### A table of band gap, density and lattice parameter a for crystals of space group P2_1 that contain oxygen

We used GPAW with PBE to calculate the band gap, density and lattice parameter a of 10 crystals of space group P2_1 that contain oxygen, and the table summarizes what came out. The mean atomic mass listed in the table is taken from the formula rather than from the calculations.

```
crystal   mean atomic mass (u)  band gap (eV)  density (g/cm³)  a (Å)
CsPH2O4                  28.74           5.07            3.047  4.982
HfTiO4                   48.39           2.53            7.384  5.021
ZrTiO4                   33.85           2.61            5.145  5.021
SiO2                     20.03           5.46            2.117  5.033
AlPO4                    20.33           5.42            2.087  5.081
HfWO4                    71.05           0.00           10.576  5.089
CsAsH2O4                 34.23           3.82            3.317  5.111
YTaO4                    55.64           3.15            7.620  5.196
TiSiO4                   23.32           3.65            2.021  5.676
Hf2S3O                   78.19           1.31            6.782  5.844
```

The band gap and the mean atomic mass broadly move in opposite directions: a larger band gap usually comes with a lower mean atomic mass. CsPH2O4 and TiSiO4 go against this tendency: with a band gap of 5.07 eV, CsPH2O4 exceeds TiSiO4 (3.65 eV) in this respect, yet its mean atomic mass, 28.74 u, is higher than that of TiSiO4, 23.32 u. For the 3 crystals that contain hafnium, the mean band gap comes to 1.28 eV, and for the rest it comes to 4.17 eV.